The 8 films that contain oxygen considered here were each calculated with HSEsol, using the unnamed code, and their electron affinity, band gap and ionisation energy are collected in the table. Structural relaxation was carried out beforehand with a different method, r2SCAN.

```
crystal            crystal structure    film  electron affinity (eV)  band gap (eV)  ionisation energy (eV)
MgZn4O5(100)                    C2/m   8.7 Å                   4.683           0.83                     5.5
MgZnO2(010)                     C2/m   7.5 Å                   3.272           2.37                     5.6
MgTiO3(0001)                     R-3  18.5 Å                   1.565           5.25                     6.8
Mg3Zn2CdO6(10-10)               P31m  14.9 Å                   3.730           3.13                     6.9
LiNbO3(001)                     C2/c   9.8 Å                   3.114           4.15                     7.3
TiZnO3(0001)                     R-3  13.8 Å                   2.618           4.80                     7.4
ThSiO4(110)                 I4_1/amd   5.0 Å                   2.591           5.31                     7.9
NaIO4(001)                    I4_1/a   5.7 Å                   5.196           4.36                     9.6
```

In the majority of cases, the crystals of larger electron affinity are those of smaller band gap. NaIO4(001) and MgZnO2(010) go against this tendency. NaIO4(001) has the larger electron affinity of the two (5.196 eV against 3.272 eV). Yet its band gap is larger: 4.36 eV against 2.37 eV. NaIO4(001) shows the largest electron affinity in the set, 5.196 eV, while the smallest electron affinity, 1.565 eV, is found for MgTiO3(0001).